Here are 9 point defects in crystals that contain oxygen with their change in volume per atom, distance to the site's neighbours, maximum atomic spin moment and gap between filled and empty levels. Every value was computed with PBE, and the runs were done in CP2K.

| crystal | crystal structure | defect | change in volume (%) | mean distance to neighbours (Å) | max. spin moment of an atom (μB) | gap between filled and empty levels (eV) |
|---|---|---|---|---|---|---|
| ZnO | I4/mmm | 25% Fe, −0.8% biaxial strain in the (001) plane | 1.399 | 2.1832 | 3.812 | 0.000 |
| ZnCdSnO4 | Pmc2_1 | 12.5% N | 2.226 | 2.1807 | 1.093 | 0.000 |
| HfO2 | P4_2/nmc | 25% N, +1% biaxial strain in the (001) plane | 0.920 | 2.1450 | 0.870 | 0.337 |
| HfTi3O8 | P2/m | 12.5% N | 1.969 | 2.0979 | 0.852 | 0.090 |
| HfTiO4 | F-43m | Ag-doped, cell of 24 atoms | 1.604 | 2.0192 | 0.704 | 0.173 |
| HfWO5 | Pmm2 | 5% N | 1.091 | 2.0149 | 0.891 | 0.123 |
| Y2TaNbO8 | C2 | 6.25% N | 0.578 | 1.9791 | 0.774 | 0.736 |
| YNbSi2O8 | I-4m2 | 25% Ga | 3.850 | 1.8402 | 0.140 | 0.000 |
| HfSiO4 | F-43m | B-doped, cell of 24 atoms | -3.626 | 1.4718 | 0.221 | 0.000 |

Among these crystals, ZnO with 25% Fe has the largest maximum atomic spin moment, at 3.812 μB, while YNbSi2O8 with 25% Ga has the smallest maximum atomic spin moment, at 0.140 μB. The maximum atomic spin moment and the distance to the site's neighbours follow each other fairly well. A larger maximum atomic spin moment usually means a larger distance to the site's neighbours. An exception to this trend shows up with HfWO5 with 5% N and HfTi3O8 with 12.5% N. Although HfWO5 with 5% N has the larger maximum atomic spin moment of the two (0.891 μB against 0.852 μB), its distance to the site's neighbours is smaller, at 2.0149 Å against 2.0979 Å.